This table gives computed layer spacing and mean nearest-neighbour distance for 6 sheets that contain sulfur. The calculations used r2SCAN+D4 as implemented in VASP.

| crystal | form | layer spacing (Å) | mean nearest-neighbour distance (Å) |
|---|---|---|---|
| SiS2 | parallel, S over a deeper S | 5.9288 | 2.301 |
| GaInS2 | 2 layers | 8.0202 | 2.430 |
| GaTlS2 | 4 layers | 7.9579 | 2.468 |
| Sb2S3 | 2 layers | 9.3589 | 2.703 |
| Bi2S3 | turned 180°, S over S | 10.3196 | 2.773 |
| Sb2TeSeS | 2 layers | 9.8290 | 2.856 |

The mean nearest-neighbour distance spans from 2.301 Å for SiS2 to 2.856 Å for Sb2TeSeS. A larger layer spacing usually goes with a larger mean nearest-neighbour distance in this set. An exception appears for GaInS2 and GaTlS2. Their layer spacings are 8.0202 Å and 7.9579 Å, so the layer spacing of GaInS2 is larger. Their mean nearest-neighbour distances are 2.430 Å and 2.468 Å, so the mean nearest-neighbour distance of GaInS2 is smaller.